The following table contains the ionisation energy, electron affinity and minimum direct gap of 15 films that contain tin. None of the values are measured. They were obtained from calculations with LDA in VASP 6.6.1. Before these calculations, the structures had been relaxed with r2SCAN.

| crystal | crystal structure | film | ionisation energy (eV) | electron affinity (eV) | minimum direct gap (eV) |
|---|---|---|---|---|---|
| Ge2SnO6(001) | C2/c | 7.9 Å | 7.455 | 6.458 | 1.111 |
| SnSiO4(110) | C222_1 | 15.4 Å | 8.583 | 6.019 | 2.756 |
| HfSnO4(110) | I4_1md | 7.3 Å | 8.038 | 5.771 | 2.269 |
| SnSeS(110) | Imma | 10.6 Å | 6.015 | 5.528 | 0.487 |
| HfSnS4(110) | Imma | 10.3 Å | 6.417 | 5.352 | 1.067 |
| Rb2SnBr6(111) | Fm-3m | 18.4 Å | 6.486 | 5.235 | 1.251 |
| ZnSnAsP(010) | Cc | 4.1 Å | 5.415 | 4.481 | 1.283 |
| CdSnAs2(11-20) | R-3m | 4.0 Å | 5.392 | 4.220 | 1.382 |
| Si3Sn(100) | P2/m | 17.1 Å, H-capped | 4.471 | 4.189 | 0.358 |
| ZnSn2O3(100) | C2/m | 4.4 Å | 4.897 | 4.089 | 0.886 |
| GeSnN2(010) | Ima2 | 11.5 Å | 4.670 | 4.028 | 1.142 |
| Sn3TeSe2(100) | Immm | 4.4 Å | 4.678 | 3.987 | 0.783 |
| Sr2TiSnO6(100) | I4/m | 11.2 Å | 6.590 | 3.924 | 2.681 |
| SnPbTe2(110) | P4/mmm | 12.7 Å | 4.575 | 3.857 | 0.717 |
| GeSn(100) | Pmna | 4.3 Å, H-capped | 5.031 | 3.649 | 1.722 |

A larger minimum direct gap usually goes together with a higher ionisation energy in this table. A case that does not fit is that of GeSnN2(010) and SnSeS(110). The minimum direct gap is 1.142 eV for GeSnN2(010) and 0.487 eV for SnSeS(110), and the ionisation energy is 4.670 eV and 6.015 eV, so the crystal with the larger minimum direct gap here has the lower ionisation energy. The largest minimum direct gap in the table belongs to SnSiO4(110) (2.756 eV), while Si3Sn(100) has the smallest (0.358 eV). Averaged over the 5 crystals that contain oxygen, the minimum direct gap is 1.941 eV. For the remaining crystals the mean is 1.019 eV.